## Films with (110) faces, with surface energy and mean nearest-neighbour distance

Given below are surface energy and mean nearest-neighbour distance of 9 films with (110) faces, as calculated with PBE using VASP.

| crystal | crystal structure | film | surface energy (J/m²) | mean nearest-neighbour distance (Å) |
|---|---|---|---|---|
| LiCl(110) | rock salt | 3.6 Å | 0.21 | 2.294 |
| InSb(110) | zinc blende | 18.8 Å | 0.36 | 2.863 |
| Al3In(110) | Pmmm | 7.2 Å | 0.53 | 2.896 |
| Al3InCu2(110) | Fmm2 | 4.4 Å | 0.87 | 2.528 |
| TiSi(110) | rock salt | 3.6 Å | 1.83 | 2.462 |
| NbP(110) | I4_1md | 8.3 Å | 2.17 | 2.481 |
| FeCo(110) | CsCl type | 12.1 Å | 2.27 | 2.427 |
| Ti3Co2Mo(110) | Fmm2 | 6.4 Å | 2.33 | 2.422 |
| V(110) | bcc | 6.4 Å | 2.41 | 2.528 |

The surface energy and the mean nearest-neighbour distance appear unrelated here.